Crystals that contain germanium: calculated density, mean nearest-neighbour distance, effective hole mass and effective electron mass

Using SIESTA 5.4.2 at the vdW-DF-C09 level, I obtained the density, mean nearest-neighbour distance, effective hole mass and effective electron mass for 12 crystals that contain germanium, as tabulated below.

\begin{tabular}{lrrrrr}
\hline
crystal & structure & density (g/cm³) & mean nearest-neighbour distance (Å) & hole mass (mₑ) & electron mass (mₑ) \\
\hline
Hf2SiGeO8 & C2/m & 7.6 & 1.880 & 1.713 & 0.380 \\
SiGe4SnN8 & R3m & 6.2 & 1.923 & 0.714 & 0.258 \\
ScGe2SbTe5 & P3m1 & 6.0 & 2.935 & 0.086 & 0.229 \\
Ge2Sb2Te4S & R3m & 5.9 & 2.897 & 0.560 & 0.205 \\
ScGe2SbSe5 & P3m1 & 5.4 & 2.749 & 0.406 & 0.614 \\
Zr2SiGeO8 & C2/m & 5.2 & 1.884 & 1.737 & 0.402 \\
Ge4Se3S & Pm & 5.2 & 2.569 & 0.385 & 0.199 \\
GeSnS2 & P1 & 4.8 & 2.539 & 0.311 & 0.211 \\
Si3GeO8 & C2/m & 4.7 & 1.793 & 1.242 & 0.450 \\
TiGe4SnO12 & C2 & 4.5 & 1.797 & 2.241 & 0.453 \\
ScGe2SbS5 & P3m1 & 4.1 & 2.630 & 0.559 & 0.718 \\
Sr4Ca4Ge3Sn & Pm & 3.8 & 3.129 & 0.361 & 0.190 \\
\hline
\end{tabular}

At the upper end of the density values lies Hf2SiGeO8 with 7.6 g/cm³. At the lower end lies Sr4Ca4Ge3Sn with 3.8 g/cm³. Sorting the crystals by effective electron mass reveals no clear pattern in the density. Among the crystals, 4 contain silicon. Their mean density is 5.9 g/cm³, compared with 5.0 g/cm³ for the others.